Volume per atom and formation energy of crystals of space group P3m1

PET-OMat-S calculations performed in UPET 0.3.1 provide the volume per atom and formation energy of the 16 crystals of space group P3m1 collected here. No calculation is needed for the mean atomic mass, which follows from the composition given by the formula.

| crystal | volume per atom (Å³) | mean atomic mass (u) | formation energy (eV/atom) |
|---|---|---|---|
| VSi5C6 | 10.7 | 22.0 | −0.15 |
| Al5GaN6 | 10.8 | 24.1 | −1.30 |
| YAlB2N4 | 9.8 | 24.2 | −0.63 |
| ZrSi4C5 | 11.6 | 26.4 | −0.10 |
| Li18Si3Sn5 | 17.5 | 30.9 | −0.31 |
| Si5Sn | 22.7 | 43.2 | 0.11 |
| NbCrN2 | 12.0 | 43.2 | −0.62 |
| MnCr2Co | 11.2 | 54.5 | 0.18 |
| TaCrMo4N6 | 10.0 | 58.4 | −0.57 |
| Zn3Te2S | 26.4 | 80.6 | −0.53 |
| Zr2HfTaFe8 | 14.0 | 82.4 | −0.25 |
| MgZnTe2 | 32.1 | 86.2 | −0.66 |
| HfWB | 14.8 | 124.4 | −0.25 |
| HfWSi | 18.0 | 130.1 | 0.04 |
| InAgAu2Sn | 22.8 | 147.1 | −0.11 |
| InAgAu2Sb | 23.2 | 147.7 | −0.07 |

MgZnTe2 and YAlB2N4 mark the two ends of the volume per atom range, at 32.1 Å³ and 9.8 Å³ respectively. Mean atomic mass and volume per atom are positively correlated in this set: crystals whose mean atomic mass is higher mostly have a larger volume per atom. TaCrMo4N6 and ZrSi4C5 run counter to this tendency. With 58.4 u, TaCrMo4N6 has a higher mean atomic mass than ZrSi4C5 with 26.4 u, but a smaller volume per atom: 10.0 Å³ compared with 11.6 Å³. Likewise, Zr2HfTaFe8 combines a higher mean atomic mass than Si5Sn (82.4 u versus 43.2 u) with a smaller volume per atom (14.0 Å³ versus 22.7 Å³). Averaged over the 4 crystals that contain nitrogen, the volume per atom is 10.7 Å³. For the remaining crystals the mean is 18.8 Å³.